Computed effective hole mass, minimum direct gap and effective electron mass for a set of crystals that contain selenium

Listed below are effective hole mass, minimum direct gap and effective electron mass for 6 crystals that contain selenium. None of the values is measured, since all come from r2SCAN+rVV10 calculations in VASP. Before these calculations, all structures had been relaxed with PBE+D3(BJ). These calculations leave open whether each crystal can be prepared. A number of them exist only on paper.

| crystal | hole mass (mₑ) | minimum direct gap (eV) | electron mass (mₑ) |
|---|---|---|---|
| GeSnSe2S2 (Pm) | 0.56 | 0.609 | 0.412 |
| In2SeS (P-6m2) | 0.25 | 0.928 | 0.136 |
| BiSbSe3 (C2/m) | 0.22 | 0.358 | 0.130 |
| Ga3InTe2Se2 (P3m1) | 0.18 | 0.642 | 0.109 |
| GaIn3Te2Se2 (P3m1) | 0.15 | 0.572 | 0.086 |
| BiSb3Te2Se4 (Pm) | 0.12 | 0.442 | 0.115 |

GeSnSe2S2 shows the largest effective electron mass in the table, with 0.412 mₑ. GaIn3Te2Se2 lies at the other end, with 0.086 mₑ. In most cases, a larger effective hole mass goes with a larger effective electron mass. A counterexample is found in Ga3InTe2Se2 and BiSb3Te2Se4. With 0.18 mₑ against 0.12 mₑ, Ga3InTe2Se2 has the larger effective hole mass. With 0.109 mₑ against 0.115 mₑ, its effective electron mass is still smaller than that of BiSb3Te2Se4. The 3 crystals that contain tellurium have a mean effective electron mass of 0.103 mₑ. The remaining crystals average 0.226 mₑ.